Table of change in volume per atom and distance to the site's neighbours for point defects in crystals that contain selenium

Below are calculated values of change in volume per atom and distance to the site's neighbours for 11 point defects in crystals that contain selenium. The calculations used PET-OMat-S+D3(BJ) in UPET.

```
crystal     crystal structure                                                               defect  change in volume (%)  mean distance to neighbours (Å)
AlCdAsSe                  R3m                                           Hg-doped, cell of 28 atoms                   1.8                           2.6636
Ga2SeS                   P3m1                                            I-doped, cell of 32 atoms                   1.6                           2.7448
GaInSe2                 P-6m2                                                             12.5% Pb                   0.6                           2.7950
ZrSnSe3S                   Cm                                           Hf-doped, cell of 36 atoms                   0.0                           2.6326
In2SeS                 P6_3mc                                           Cd-doped, cell of 32 atoms                  −0.3                           2.6738
Ga4TeSe3                 P3m1                                           Zn-doped, cell of 32 atoms                  −0.4                           2.4605
Ga2TeSe                  P3m1                                                             3.12% Zn                  −0.5                           2.5672
HfSe2               CdI2 type  P-doped, −1.5% biaxial strain in the (0001) plane, cell of 27 atoms                  −0.6                           2.5236
Ga2In2Se3S               P3m1                                                             8.33% As                  −0.6                           2.4494
Al4Se3S                  P3m1                                           Si-doped, cell of 32 atoms                  −0.9                           2.4064
Se                     P3_221                                                              11.1% P                  −6.0                           2.2972
```

Crystals with a larger change in volume per atom mostly have a larger distance to the site's neighbours as well. The tendency has exceptions. Compare Hg-doped AlCdAsSe with GaInSe2 with 12.5% Pb. The change in volume per atom of Hg-doped AlCdAsSe is larger, at 1.8 % versus 0.6 %. Its distance to the site's neighbours, at 2.6636 Å versus 2.7950 Å, is smaller all the same. The change in volume per atom is largest for Hg-doped AlCdAsSe, with 1.8 %. It is smallest for Se with 11.1% P, with −6.0 %.